**Elemental crystals: volume per atom, density and density of states near the Fermi level**

Here we collect the volume per atom, density and density of states near the Fermi level of 6 elemental crystals. The values come from calculations with r2SCAN+SOC, run in VASP 6.6.1.

| crystal | structure | volume per atom (Å³) | density (g/cm³) | DOS within 0.2 eV of the Fermi level (states/eV per atom) |
|---|---|---|---|---|
| Lu | hcp | 29.1 | 9.97 | 1.682 |
| Sb | bcc | 26.9 | 7.52 | 0.596 |
| Zr | hcp | 23.5 | 6.45 | 0.840 |
| Au | fcc | 17.4 | 18.75 | 0.280 |
| W | bcc | 15.7 | 19.41 | 0.363 |
| Cu | fcc | 11.5 | 9.19 | 0.283 |

The volume per atom tends to follow the density of states near the Fermi level. When the density of states near the Fermi level is higher, the volume per atom is mostly larger. An exception is Zr. Its density of states near the Fermi level of 0.840 states/eV per atom is higher than the 0.596 states/eV per atom of Sb. Its volume per atom of 23.5 Å³ is smaller than the 26.9 Å³ of Sb. In this table, the density of states near the Fermi level of Lu is the highest, at 1.682 states/eV per atom. That of Au is the lowest, at 0.280 states/eV per atom.